Calculated volumes per atom of crystals that contain fluorine

The table lists the volumes per atom of 20 crystals that contain fluorine, which we calculate with PBE in VASP. Unlike the other columns, the mean atomic mass results from the formula alone. We expect PBE to overestimate volumes slightly, which makes the densities come out slightly low.

| crystal | structure | mean atomic mass (u) | volume per atom (Å³) |
|---|---|---|---|
| Al3Si2F | P3m1 | 26.02 | 15.7 |
| ScAl3F | P4_2/mcm | 28.98 | 28.3 |
| Sc2F3 | R-3c | 29.38 | 14.5 |
| K3F2 | P4/mbm | 31.06 | 31.5 |
| KZnF3 | F-43m | 32.29 | 17.0 |
| SnF3 | P4/mmm | 43.93 | 14.4 |
| SeF | rock salt | 48.98 | 17.5 |
| Y2Si2F | P4/mmm | 50.60 | 20.5 |
| BaAg2F6 | P1 | 51.90 | 18.4 |
| Rb2TlNiF6 | Fm-3m | 54.80 | 17.7 |
| ZnGa2F | P4/mmm | 55.96 | 16.7 |
| Y3Si2F | P6mm | 56.98 | 28.6 |
| TaOF | P4/mmm | 71.98 | 12.4 |
| WF | zinc blende | 101.42 | 14.3 |
| Hf4F3 | P-43m | 110.14 | 17.5 |
| Y2Ta2F | P-6m2 | 111.74 | 23.0 |
| Hf3F2 | Pm-3m | 114.69 | 18.4 |
| Os2F | R-3m | 133.15 | 17.7 |
| Pt2F | R3m | 136.39 | 14.0 |
| Bi4F | P-43m | 170.98 | 29.7 |

Comparing the volume per atom with the mean atomic mass, we see no consistent pattern. K3F2 gives the largest volume per atom, 31.5 Å³. At the other end, TaOF gives 12.4 Å³. Sc2F3 and WF have nearly the same volume per atom (14.5 Å³ and 14.3 Å³), but clearly different values of the mean atomic mass (29.38 u and 101.42 u). For the 3 crystals that contain yttrium, the mean volume per atom is 24.0 Å³, compared with 18.6 Å³ for the rest.